**Crystals that contain lead: volume per atom, formation energy and density**

This table covers 15 crystals that contain lead. The columns give volume per atom, formation energy and density, calculated with SevenNet-0 in SevenNet 0.13.0. The mean atomic mass follows directly from the formula. It was not calculated.

```
crystal,structure,mean atomic mass (u),volume per atom (Å³),formation energy (eV/atom),density (g/cm³)
BaTi2PbO6,Amm2,54,13.297,-2.74,6.7
NiPdPb,P4/nmm,124,17.613,-0.04,11.7
Cd2Pb8Te5S5,Cm,134,30.696,-0.46,7.3
MgZr2PbO6,R3m,51,15.082,-2.59,5.6
CaNb2Pb3O9,P-3m1,66,15.447,-2.09,7.1
Ba2TiPbO6,Fm-3m,63,14.681,-2.42,7.1
La4InSnPb4,P4/m,162,32.139,-0.58,8.4
Pb2SeS,P4/mmm,131,28.569,-0.55,7.6
SiPbO4,C222_1,50,18.601,-1.68,4.5
Pb2TeO5,C2/c,78,15.475,-1.18,8.3
PbZrO3,P4mm,69,15.227,-2.46,7.6
SnPb6S7,R-3,113,26.827,-0.52,7.0
Hf2TiPb3O9,Cm,78,14.002,-2.52,9.3
Zn5PbSe6,P3m1,84,25.705,-0.66,5.4
CdPb3Te2S2,Cmm2,132,30.521,-0.43,7.2
```

NiPdPb has the highest formation energy in the table, −0.04 eV/atom. The lowest formation energy belongs to BaTi2PbO6, with −2.74 eV/atom. Sorted by volume per atom, the crystals show a mostly rising formation energy. A crystal with a larger volume per atom usually has a higher formation energy.

Compare La4InSnPb4 and NiPdPb. For La4InSnPb4, the volume per atom is 32.139 Å³, for NiPdPb it is 17.613 Å³. So the volume per atom of La4InSnPb4 is larger. But the formation energy of La4InSnPb4, −0.58 eV/atom, is lower than that of NiPdPb, −0.04 eV/atom. 8 crystals contain oxygen. Their mean formation energy is −2.21 eV/atom. For the others it is −0.46 eV/atom. For Pb2TeO5 and PbZrO3, the volume per atom is close: 15.475 Å³ and 15.227 Å³. The formation energy, however, is −1.18 eV/atom for Pb2TeO5 and −2.46 eV/atom for PbZrO3.